Calculated shear modulus, volume per atom, Poisson's ratio and transverse speed of sound for crystals of four elements

Collected here are 13 crystals of four elements together with their shear modulus, volume per atom, Poisson's ratio and transverse speed of sound, as calculated in MACE 0.3.16 with MACE-MPA-0.

| crystal | shear modulus (GPa) | volume per atom (Å³) | Poisson's ratio | transverse speed of sound (km/s) |
|---|---|---|---|---|
| Cs2GaAuI6 (P4/mmm) | 8 | 41.6 | 0.302 | 1.237 |
| Th2BiIO2 (P4mm) | 36 | 22.5 | 0.224 | 1.884 |
| Al2Ga4As3P3 (P1) | 39 | 22.2 | 0.293 | 3.094 |
| Ti4Pt4SnPb3 (P-43m) | 38 | 21.0 | 0.356 | 1.827 |
| YSc2Al2As5 (R3m) | 37 | 20.6 | 0.301 | 2.729 |
| LiCuAg6O4 (I222) | 19 | 14.7 | 0.384 | 1.623 |
| LaY5Ta2O14 (C2/m) | 56 | 13.8 | 0.310 | 2.945 |
| TiAlMoC (P6_3mc) | 106 | 13.4 | 0.271 | 4.316 |
| ScAl2InN4 (Pm) | 69 | 12.7 | 0.298 | 3.952 |
| MgTi2ZnO6 (Cm) | 49 | 12.0 | 0.302 | 3.537 |
| Ce2AlRuO6 (P4/mmm) | 66 | 11.6 | 0.350 | 3.012 |
| Hf2Nb3C2N3 (Imm2) | 78 | 11.4 | 0.377 | 2.770 |
| TaNbVN3 (Pm) | 131 | 10.3 | 0.321 | 3.643 |

Crystals with a larger volume per atom tend to have a lower shear modulus. One exception is Al2Ga4As3P3, which has a larger volume per atom than LiCuAg6O4 (22.2 Å³ against 14.7 Å³) but a higher shear modulus (39 GPa against 19 GPa). TiAlMoC and Ce2AlRuO6 also go against the tendency. With 13.4 Å³ for TiAlMoC and 11.6 Å³ for Ce2AlRuO6, TiAlMoC has the larger volume per atom, and yet its shear modulus of 106 GPa is higher than that of Ce2AlRuO6 at 66 GPa. The 3 crystals that contain nitrogen have a mean volume per atom of 11.5 Å³, against 19.3 Å³ for the others.